The density of states near the Fermi level, work function and net spin moment per atom given below were computed for 6 films with (111) faces at the PW91 level, with GPAW used for all runs. The structures used were not relaxed with the present method but had been relaxed earlier with PBE.

| crystal | film | DOS within 0.2 eV of the Fermi level (states/eV per atom) | work function (eV) | net moment per atom (μB) |
|---|---|---|---|---|
| Co(111) | 14 Å, Co at the surface | 1.097 | 5.1 | 1.7 |
| MnFe4(111) | 8 Å, Mn at the surface | 1.384 | 3.7 | 2.7 |
| Fe(111) | 8 Å, Fe at the surface | 1.175 | 3.9 | 2.4 |
| Fe4Ni(111) | 8 Å, Ni at the surface | 1.007 | 4.5 | 2.2 |
| Fe4Ag(111) | 8 Å, Ag at the surface | 0.853 | 4.2 | 2.0 |
| Co5Pt2(111) | 14 Å, Pt at the surface | 1.041 | 5.3 | 1.3 |

- In terms of net spin moment per atom, MnFe4(111) comes out on top with 2.7 μB, and Co5Pt2(111) at the bottom with 1.3 μB.
- Where a crystal has a larger work function than another, its net spin moment per atom is in most cases smaller.
- Exceptions exist, such as Fe4Ni(111) compared with Fe4Ag(111). The work function of Fe4Ni(111) (4.5 eV) is larger than that of Fe4Ag(111) (4.2 eV), but its net spin moment per atom (2.2 μB) is larger than 2.0 μB.